# Layer spacing and ionisation energy of sheets that contain sulfur

The table lists layer spacing and ionisation energy for 16 sheets that contain sulfur. All values were calculated with PBE+D3(BJ) in VASP 6.6.1.

| crystal | form | layer spacing (Å) | ionisation energy (eV) |
|---|---|---|---|
| Pt3Se4S2 | 2 layers | 4.93 | 5.00 |
| Bi2Te2S | 2 layers | 9.79 | 5.09 |
| Bi4Te3S3 | 2 layers | 10.16 | 5.09 |
| LaBiS2O | 2 layers | 13.91 | 5.15 |
| MoS2 | 4 layers | 6.01 | 5.25 |
| Bi2Se2S | 3 layers | 9.41 | 5.51 |
| P2S3 | 2 layers | 4.78 | 5.52 |
| In2SeS | 4 layers | 8.18 | 5.57 |
| GeS2 | 3 layers | 5.45 | 5.62 |
| ZrHf3Se4S4 | 2 layers | 5.94 | 5.69 |
| GaS | 2 layers | 7.70 | 5.90 |
| Sb2SeSI2 | 2 layers | 10.19 | 6.02 |
| PtS2 | turned 180°, S over S | 6.01 | 6.03 |
| InS | parallel, S over In | 8.06 | 6.09 |
| SnS2 | parallel, S over a deeper S | 5.82 | 6.72 |
| In2S3 | 2 layers | 8.98 | 6.74 |

Layer spacing spans from 4.78 Å for P2S3 to 13.91 Å for LaBiS2O. So LaBiS2O has the largest layer spacing and P2S3 the smallest layer spacing. No clear link between layer spacing and ionisation energy appears here. A mean layer spacing of 10.82 Å holds for the 4 crystals that contain bismuth. The remaining crystals average 6.84 Å.